Computed band gap, electron affinity, mean nearest-neighbour distance and ionisation energy for a set of films with (111) faces that contain fluorine

The table below gives the band gap, electron affinity, mean nearest-neighbour distance and ionisation energy of 6 films with (111) faces that contain fluorine, as calculated with PBEsol in Quantum ESPRESSO 7.5.

\begin{tabular}{lrrrrrr}
\hline
crystal & crystal structure & film & band gap (eV) & electron affinity (eV) & mean nearest-neighbour distance (Å) & ionisation energy (eV) \\
\hline
CaClF(111) & – & 8 Å, F at the surface & 4.74 & 1.5 & 2.7699 & 6.3 \\
Si3F(111) & – & 9 Å, H-capped, F at the surface & 0.77 & 5.8 & 1.9821 & 6.6 \\
PbF2(111) & fluorite & 13.6 Å & 4.18 & 2.4 & 2.4689 & 6.6 \\
SrF2(111) & – & 10 Å, F at the surface & 6.51 & 1.2 & 2.4702 & 7.7 \\
CdF2(111) & fluorite & 12.5 Å & 3.07 & 5.2 & 2.3350 & 8.3 \\
Sr3Cl2F4(111) & – & 10 Å, Cl at the surface & 5.38 & 3.2 & 2.5628 & 8.6 \\
\hline
\end{tabular}

A tendency is apparent: the electron affinity is mostly smaller in those crystals where the band gap is larger. Compare Sr3Cl2F4(111) and CaClF(111): the band gap is larger for Sr3Cl2F4(111) (5.38 eV against 4.74 eV), whereas the electron affinity of Sr3Cl2F4(111) is larger (3.2 eV against 1.5 eV). This does not follow the tendency. The band gap ranges from 0.77 eV for Si3F(111) to 6.51 eV for SrF2(111).